The following table gives calculated values for 10 single layers: the mean nearest-neighbour distance and band gap, obtained with LDA in VASP 6.6.1.

| crystal | mean nearest-neighbour distance (Å) | band gap (eV) |
|---|---|---|
| MgCu2O3 | 1.9083 | 0.000 |
| Sn4TeSe2S | 2.6964 | 0.377 |
| IrAsI | 2.5337 | 0.000 |
| ZrHfI2N2 | 2.4245 | 0.681 |
| ZrHfSeSO4 | 1.9938 | 0.840 |
| HfPt2S6 | 2.3947 | 1.450 |
| Bi3Se4 | 2.8744 | 0.000 |
| InSbTe2S | 2.8132 | 0.397 |
| NbO2 | 2.0519 | 0.000 |
| Nb2TeSe2S | 2.5364 | 0.000 |

The mean nearest-neighbour distance ranges from 1.9083 Å for MgCu2O3 to 2.8744 Å for Bi3Se4. No clear connection between the mean nearest-neighbour distance and the band gap can be read from this table. Compare ZrHfI2N2 and HfPt2S6. With a mean nearest-neighbour distance of 2.4245 Å and 2.3947 Å, they are almost alike in this respect, yet the band gap is 0.681 eV for ZrHfI2N2 and 1.450 eV for HfPt2S6.